Each of the 15 point defects in crystals that contain selenium in the table has its change in volume per atom, distance to the site's neighbours and density of states near the Fermi level from a calculation with PBE+D3(BJ), run in VASP 6.6.1.

| crystal | crystal structure | defect | change in volume (%) | mean distance to neighbours (Å) | DOS within 0.4 eV of the Fermi level (states/eV per atom) |
|---|---|---|---|---|---|
| PtTeSe | P3m1 | 25% P | -2.6 | 2.454 | 0.293 |
| TaSe2 | CdI2 type | 25% P, −3% biaxial strain in the (0001) plane | -4.2 | 2.466 | 0.446 |
| AuSe | C2/m | Cl-doped, cell of 36 atoms | 0.2 | 2.504 | 0.217 |
| TaMoSe2S2 | P3m1 | Al-doped, cell of 24 atoms | 1.6 | 2.506 | 0.576 |
| TaNbTe2Se2 | P-6m2 | V-doped, cell of 24 atoms | -0.7 | 2.557 | 0.705 |
| TaNbSe2S2 | P-6m2 | Sc-doped, cell of 24 atoms | 1.6 | 2.558 | 0.587 |
| TiSnSe4 | P-3m1 | Al-doped, +1% biaxial strain in the (0001) plane, cell of 24 atoms | -1.1 | 2.577 | 0.241 |
| TaWSe2S2 | P-6m2 | 12.5% As | 0.3 | 2.597 | 0.415 |
| TiPtSe4 | P-3m1 | 25% As | -3.5 | 2.600 | 0.371 |
| PtSnSe4 | P-3m1 | Zr-doped, cell of 24 atoms | -0.2 | 2.689 | 0.264 |
| Nb2Mo2Se7S | P3m1 | 16.7% Sb | 2.0 | 2.719 | 0.332 |
| Hf2TiSe6 | C2/m | 25% In | 0.9 | 2.743 | 0.251 |
| Hf4TiSe10 | C2/m | 25% Bi | 3.2 | 2.892 | 0.227 |
| Ta2WMoSe8 | Imm2 | 6.25% Sb | 0.2 | 2.909 | 0.350 |
| TiSeS | P3m1 | Bi-doped, cell of 36 atoms | 1.1 | 2.968 | 0.368 |

V-doped TaNbTe2Se2 has the highest density of states near the Fermi level in the table, 0.705 states/eV per atom, and Cl-doped AuSe has the lowest, at 0.217 states/eV per atom. No clear connection between the density of states near the Fermi level and the distance to the site's neighbours appears among these crystals. The 6 crystals that contain tantalum have a mean density of states near the Fermi level of 0.513 states/eV per atom, the others one of 0.285 states/eV per atom.